Below are the bulk modulus, volume per atom and estimated Vickers hardness of 15 crystals of space group R3m. All values were calculated with PET-MAD-S 1.6 in UPET.

| crystal | bulk modulus (GPa) | volume per atom (Å³) | estimated Vickers hardness (GPa) |
|---|---|---|---|
| Si6SnC7 | 196.57 | 11.160 | 23.20 |
| GaB6Sb2As5 | 110.45 | 16.155 | 12.92 |
| Ga3In2N5 | 163.07 | 13.024 | 11.72 |
| Si9Ge5 | 80.99 | 21.030 | 7.59 |
| Al3Ga4P7 | 79.27 | 20.352 | 7.27 |
| Ga7AsP6 | 75.75 | 20.566 | 7.27 |
| Ga5As2P3 | 71.74 | 21.220 | 6.89 |
| Al3Ga2As5 | 66.81 | 22.877 | 6.03 |
| Ge9Sn | 56.93 | 24.237 | 4.89 |
| Ga2In2SbP3 | 60.53 | 24.928 | 4.65 |
| In5AsP4 | 62.92 | 26.246 | 4.27 |
| GaInSbAs | 51.49 | 28.807 | 4.22 |
| GaIn6As5P2 | 58.98 | 26.852 | 4.10 |
| Si4GeSn5 | 54.98 | 27.481 | 3.99 |
| In2SbAs | 48.42 | 31.595 | 3.24 |

As a tendency, crystals with a larger volume per atom showed a lower bulk modulus. A counterexample was In5AsP4 compared with Ge9Sn. Its volume per atom of 26.246 Å³ exceeded the 24.237 Å³ of Ge9Sn, but its bulk modulus of 62.92 GPa was higher than the 56.93 GPa of Ge9Sn.